Volume per atom, longitudinal speed of sound and Young's modulus for a set of crystals that contain selenium

For 11 crystals that contain selenium, the volume per atom, longitudinal speed of sound and Young's modulus were calculated with PW91, using SIESTA, and are given in the following table.

```
crystal   structure  volume per atom (Å³)  longitudinal speed of sound (km/s)  Young's modulus (GPa)
MgSe      rock salt                  21.2                               5.420                    105
ZnSe       wurtzite                  23.4                               4.395                     69
CdSe      rock salt                  23.6                               3.916                     78
CaGa2Se4        I-4                  27.2                               3.205                     34
Cd2SeS         P3m1                  27.4                               3.793                     38
ZnCd2Se3      I-4m2                  27.8                               3.748                     46
Cd2SeS          R3m                  27.9                               3.802                     43
Mg3TeSeS       P3m1                  28.4                               4.566                     42
SnSe      rock salt                  28.5                               3.908                     73
Hg2SeS          R3m                  28.9                               3.073                     36
CdSe       wurtzite                  29.3                               3.633                     41
```

Crystals with a higher longitudinal speed of sound tend to have a higher Young's modulus as well. An exception is Mg3TeSeS compared with SnSe. Although Mg3TeSeS has the higher longitudinal speed of sound, 4.566 km/s against 3.908 km/s, its Young's modulus of 42 GPa is lower than the 73 GPa of SnSe. Of all crystals listed, MgSe has the highest Young's modulus (105 GPa) and CaGa2Se4 the lowest (34 GPa). The densities obtained with PW91 are usually slightly too low, since the volumes it gives are slightly larger than measured.